**Crystals that contain magnesium: band gap and mean nearest-neighbour distance**

For 10 crystals that contain magnesium, the following table gives the band gap and mean nearest-neighbour distance as calculated with WC in ABINIT 10.8.3.

```
crystal	structure	band gap (eV)	mean nearest-neighbour distance (Å)
YMg	CsCl type	0.000	3.2561
MgBe2As2	P-3m1	0.394	2.3819
MgIn	P4/mmm	0.000	3.1539
MgZn2O3	P-3m1	1.953	2.1173
MgAl	WC type	0.000	2.9943
MgAl	R-3m	0.000	2.9748
MgBe2P2	P-3m1	0.621	2.2916
Ba2MgO3	P-3m1	2.023	2.5173
MgS	rock salt	2.758	2.5958
MgAg3	Cu3Au type	0.000	2.8914
```

On the whole, crystals with a larger band gap have a smaller mean nearest-neighbour distance, though not every pair follows this. Not all crystals follow this pattern. The band gap is larger for MgS (2.758 eV) than for MgBe2P2 (0.621 eV), whereas the mean nearest-neighbour distance of MgS (2.5958 Å) is larger than that of MgBe2P2 (2.2916 Å).